### Calculated volume per atom and density of crystals of space group Fmm2 that contain molybdenum

Listed are 12 crystals of space group Fmm2 that contain molybdenum with their volume per atom and density, as calculated with MACE-MPA-0 in MACE. Mean atomic masses derive from the formulas, not from the calculations.

```
crystal     volume per atom (Å³)  density (g/cm³)  mean atomic mass (u)
VWMoSi6                    13.31              6.9                 55.47
TiWMoSi6                   13.48              6.8                 55.13
Mo3Si4Ge2                  14.13              7.1                 60.61
Mo10Si3Ge3                 14.59              9.0                 78.85
Ti3MoSi2                   15.02              5.5                 49.29
Ta3Co2Mo                   15.12             13.8                126.11
Ta3MoSi2                   15.51             12.4                115.83
NbW2Mo2                    16.32             13.3                130.50
NbWMo                      16.61             12.4                124.23
TaWMo                      16.65             15.3                153.58
Nb2WMo2                    16.72             11.2                112.31
Ta2W2Mo                    16.82             16.3                165.11
```

The largest volume per atom, 16.82 Å³, belongs to Ta2W2Mo, the smallest, 13.31 Å³, to VWMoSi6. In most cases the volume per atom is larger where the mean atomic mass is higher. The tendency does not hold for Ta3Co2Mo and Nb2WMo2: the mean atomic mass of Ta3Co2Mo is higher (126.11 u against 112.31 u), while its volume per atom is smaller (15.12 Å³ against 16.72 Å³). The tendency likewise fails for VWMoSi6 and Ti3MoSi2, since VWMoSi6 combines the higher mean atomic mass, 55.47 u against 49.29 u, with a smaller volume per atom, 13.31 Å³ against 15.02 Å³. The volume per atom averages 14.34 Å³ among the 6 crystals that contain silicon and 16.37 Å³ among the rest.